# Data on crystals that contain oxygen: mean nearest-neighbour distance and transverse speed of sound

Listed here are 11 crystals that contain oxygen together with their mean nearest-neighbour distance and transverse speed of sound, which were computed with CHGNet 0.3.0 using the chgnet package. The column of mean atomic masses is taken from the formulas and does not come from the calculations.

```
crystal           structure  mean atomic mass (u)  mean nearest-neighbour distance (Å)  transverse speed of sound (km/s)
VIr3O6                   R3                    72                                2.038                             1.885
AgSn2SbO6                R3                    56                                2.075                             2.004
Hf2TiNbO8                Cm                    52                                1.960                             2.107
SnO2               P4_2/mnm                    50                                2.090                             2.885
CsGaTc2O6            P4/mmm                    49                                2.003                             3.277
MgCd2CuO4               R3m                    47                                2.042                             1.872
CaSnO3     cubic perovskite                    41                                2.202                             3.716
TiCuO2                 R-3m                    36                                1.916                             2.225
VCoO4                  Cmmm                    29                                1.887                             2.517
AlFeO3                  R3c                    26                                1.910                             4.044
SiO2                 P3_221                    20                                1.624                             3.973
```

At one end of the range stands AlFeO3, whose transverse speed of sound of 4.044 km/s is the highest in the table, and at the other end MgCd2CuO4, with 1.872 km/s. The mean atomic mass and the transverse speed of sound tend to move in opposite directions: where the mean atomic mass is higher, the transverse speed of sound is mostly lower. The tendency does not hold for every pair. Hf2TiNbO8 has the higher mean atomic mass (52 u against 47 u for MgCd2CuO4), yet its transverse speed of sound of 2.107 km/s is higher than that of MgCd2CuO4, at 1.872 km/s.